## Computed values of minimum direct gap, Debye temperature and elastic constant C44 across crystals that contain lead

Listed below are 13 crystals that contain lead together with their minimum direct gap, Debye temperature and elastic constant C44. Each value is the result of an LDA calculation performed in SIESTA 5.4.2.

```
crystal,minimum direct gap (eV),elastic Debye temperature (K),C44 (GPa)
Pb3SeS2 (P-3m1),0.22,230.8,55.2
Pb3TeSeS (P3m1),0.38,213.4,53.4
GaPb2SbO6 (P4/mmm),0.44,467.1,93.6
CdPbSe2 (R-3m),0.69,219.4,39.1
GePbC2 (P-4m2),0.74,445.1,117.0
MgPbSe2 (R-3m),0.92,257.8,45.3
MgPbTeSe (R3m),0.98,229.7,38.5
ZrPbN2 (R-3m),1.18,457.7,91.1
CaPbSe2 (R-3m),1.38,253.1,49.2
SrPbSe2 (R-3m),1.44,230.6,46.5
Cs2CdPbI6 (Fm-3m),1.51,128.7,5.8
PbTiO3 (cubic perovskite),1.54,518.4,108.7
ScTaPb2O6 (P4/mmm),1.81,439.2,64.8
```

As a rule, the crystals whose Debye temperature is higher are also those whose elastic constant C44 is higher. The tendency is not without exceptions. Not every pair follows the trend, however. MgPbSe2 has a higher Debye temperature than Pb3TeSeS, with 257.8 K compared with 213.4 K, but its elastic constant C44 of 45.3 GPa is lower than the 53.4 GPa of Pb3TeSeS. The highest Debye temperature in the table belongs to PbTiO3 (518.4 K), the lowest to Cs2CdPbI6 (128.7 K). The calculations give no indication of whether each of these crystals can be produced. Some of them have so far been described only in theory.